For this report, 9 crystals that contain antimony were studied. Their minimum direct gaps, as calculated with r2SCAN+D3(BJ)-ATM in the unnamed plane-wave code, are shown in the table. Before these calculations, the crystal structures were relaxed with PBE+D3(BJ), which is another method. The mean atomic mass does not come from the calculations, since it is fixed by the chemical formula.

| crystal | mean atomic mass (u) | minimum direct gap (eV) |
|---|---|---|
| Bi3Sb3Te5Se4 (Cm) | 129.7 | 0.172 |
| BiSbTe3 (C2/m) | 142.7 | 0.251 |
| BiSbTe3 (Cm) | 142.7 | 0.265 |
| Bi3SbTe6 (Cm) | 151.4 | 0.368 |
| InSbTeSe2 (R3m) | 104.4 | 0.398 |
| Al2SbBr (Cm) | 63.9 | 0.524 |
| Sb2AsI2Cl (Pmc2_1) | 101.3 | 0.910 |
| Sb2PI2Cl (Pmc2_1) | 94.0 | 0.938 |
| Sb2Se3 (Pnma) | 96.1 | 1.036 |

In most cases, a crystal with a higher mean atomic mass has a smaller minimum direct gap. Bi3SbTe6 departs from this tendency: its mean atomic mass is higher than that of Bi3Sb3Te5Se4 (151.4 u against 129.7 u), yet its minimum direct gap is larger (0.368 eV against 0.172 eV).

The same kind of deviation appears for Sb2Se3 and Al2SbBr. The mean atomic mass of Sb2Se3 is higher (96.1 u against 63.9 u), while its minimum direct gap, 1.036 eV, is larger than the value of 0.524 eV for Al2SbBr. The minimum direct gap ranges from 0.172 eV for Bi3Sb3Te5Se4 up to 1.036 eV for Sb2Se3. The mean minimum direct gap is 0.291 eV for the 5 crystals that contain tellurium and 0.852 eV for the others.